Calculated density of states near the Fermi level and Fermi velocity of crystals of three elements

This table covers 6 crystals of three elements. Their density of states near the Fermi level and Fermi velocity were calculated with PW91 using PySCF 2.15.1. The geometries used here come from an earlier relaxation with r2SCAN. Unlike the other columns, the mean atomic mass requires no calculation beyond the formula.

```
crystal  mean atomic mass (u)  DOS within 0.2 eV of the Fermi level (states/eV per atom)  mean Fermi velocity (×10⁵ m/s)
TiAlRu2                 69.25                                                       0.62                           3.854
ZnGeTe2                 98.30                                                       0.24                           5.952
TiTaRu2                107.74                                                       0.82                           2.956
TiNbRu2                 85.73                                                       0.81                           3.087
HgZnTe2                130.29                                                       0.44                           7.772
ZnCdTe2                108.25                                                       0.49                           5.062
```

The density of states near the Fermi level ranges from 0.24 states/eV per atom for ZnGeTe2 to 0.82 states/eV per atom for TiTaRu2. In most cases, a crystal whose density of states near the Fermi level is higher has a lower Fermi velocity. Compared with ZnGeTe2, HgZnTe2 has a higher density of states near the Fermi level, 0.44 states/eV per atom against 0.24 states/eV per atom. Even so, its Fermi velocity of 7.772 ×10⁵ m/s is higher than that of ZnGeTe2, 5.952 ×10⁵ m/s.